Computed density and volume per atom for crystals that contain zirconium

Listed below are 18 crystals that contain zirconium with their density and volume per atom, each worked out in SIESTA 5.4.2 with vdW-DF-cx.

| crystal | structure | density (g/cm³) | volume per atom (Å³) |
|---|---|---|---|
| ZrTa6 | R-3 | 15.28 | 18.268 |
| ZrTa2 | cubic Laves | 12.67 | 19.801 |
| Zr10AlSnPb6 | P-31m | 9.49 | 22.361 |
| ZrZnNi4 | F-43m | 8.66 | 12.502 |
| ZrNi2 | cubic Laves | 8.48 | 13.609 |
| ZrHfO4 | P2_1/m | 8.30 | 11.133 |
| ZrCo6Si2Ge4 | P-6m2 | 7.97 | 12.680 |
| ZrHf2NbSi4 | Pmmm | 7.95 | 17.069 |
| ZrTaTe4 | P2/m | 7.72 | 28.046 |
| ZrHfSe2O2 | Pmm2 | 6.45 | 19.725 |
| ZrVSiGe | Pmm2 | 6.21 | 16.240 |
| ZrHfTi2O8 | P2 | 6.11 | 11.174 |
| ZrBr | R-3m | 5.84 | 24.323 |
| ZrTi2VC4 | Pmmm | 5.68 | 10.446 |
| ZrTaS4 | P2/m | 5.47 | 20.267 |
| ZrSi | P6_3/mmc | 4.10 | 24.163 |
| ZrS2 | CdI2 type | 3.95 | 21.764 |
| CaZrF6 | Fm-3m | 2.59 | 19.628 |

No crystal here goes above the volume per atom of ZrTaTe4, which is 28.046 Å³, or below that of ZrTi2VC4, which is 10.446 Å³. Sorting by volume per atom leaves the density scattered without a clear pattern. Density follows directly from two numbers: the mean atomic mass and the volume per atom. Divide the first by the second, and if the mass is in u and the volume in Å³, multiply by 1.6605 to get g/cm³.